Each of the 10 films with (0001) faces in this table has its surface energy and mean nearest-neighbour distance from a PET-OMAD-S calculation run in UPET.

```
crystal,crystal structure,film,surface energy (J/m²),mean nearest-neighbour distance (Å)
Cu(0001),P6_3/mmc,14.5 Å,1.627,2.5139
In2S3(0001),R-3c,11.9 Å,0.156,2.5597
Ge3N4(0001),P6_3/m,4.7 Å,2.168,1.7842
ScHf3(0001),P6_3/mmc,5.0 Å,1.420,2.9201
GaRu3(0001),P6_3/mmc,6.5 Å,1.978,2.6018
NbSi2(0001),P6_422,11.0 Å,2.129,2.5496
MgTiO3(0001),R-3,4.6 Å,1.159,1.9064
Li3Ga2(0001),R-3m,18.4 Å,1.773,2.6048
InMo3Te3(0001),P6_3/m,6.8 Å,0.898,2.7578
GaInO3(0001),R-3,4.7 Å,1.258,1.9939
```

There is no obvious trend linking surface energy to mean nearest-neighbour distance among these crystals. The 3 crystals that contain indium have a mean surface energy of 0.771 J/m², against 1.751 J/m² for the rest.